Consider the following 7 crystals of space group P-4m2 that contain arsenic. Their lattice parameters a were calculated using VASP at the HSE06 level, and the results are given in the table. The mean atomic mass is not a result of the calculations. It follows directly from the chemical formula.

```json
[
  {"crystal": "In2BiAs", "mean atomic mass (u)": 128.39, "a (Å)": 4.53},
  {"crystal": "Al3CuAs2Te2", "mean atomic mass (u)": 68.69, "a (Å)": 4.12},
  {"crystal": "Al3CuAs2Se2", "mean atomic mass (u)": 56.53, "a (Å)": 3.97},
  {"crystal": "B2SbAs", "mean atomic mass (u)": 54.58, "a (Å)": 3.54},
  {"crystal": "Al3CuAs2S2", "mean atomic mass (u)": 44.81, "a (Å)": 3.89},
  {"crystal": "B2AsP", "mean atomic mass (u)": 31.88, "a (Å)": 3.28},
  {"crystal": "B2AsN", "mean atomic mass (u)": 27.64, "a (Å)": 2.98}
]
```

Crystals with a larger lattice parameter a tend, on the whole, to have a higher mean atomic mass as well. Compare Al3CuAs2S2 with B2SbAs. The lattice parameter a of Al3CuAs2S2 is larger (3.89 Å against 3.54 Å), while its mean atomic mass is lower (44.81 u against 54.58 u).